**Computed formation energy and lattice parameter a for a set of crystals of space group P-43m that contain nitrogen**

This section turns to 11 crystals of space group P-43m that contain nitrogen, whose formation energy and lattice parameter a were computed with PBEsol as implemented in SIESTA 5.4.2 and are listed in the table that follows.

| crystal | formation energy (eV/atom) | a (Å) |
|---|---|---|
| Ga3AlN4 | -0.964 | 4.481 |
| B4PN3 | -0.862 | 3.884 |
| YGa3N4 | -0.859 | 4.709 |
| Ga3InN4 | -0.550 | 4.643 |
| ZnGa3N4 | -0.505 | 4.523 |
| B4P3N | -0.414 | 4.332 |
| Al4Sb3N | -0.168 | 5.704 |
| Ga3SbN4 | -0.166 | 4.748 |
| Ga4Sb3N | 0.000 | 5.749 |
| Zn3GaN4 | 0.015 | 4.527 |
| In4Sb3N | 0.088 | 6.170 |

The largest lattice parameter a in the table is found for In4Sb3N, namely 6.170 Å, and the smallest for B4PN3, namely 3.884 Å. In most cases, a crystal whose lattice parameter a is larger than that of another also has the higher formation energy of the two, though some pairs depart from this pattern. An exception can be seen in YGa3N4 compared with B4P3N, since YGa3N4 has a larger lattice parameter a (4.709 Å as opposed to 4.332 Å) but a lower formation energy (-0.859 eV/atom as opposed to -0.414 eV/atom).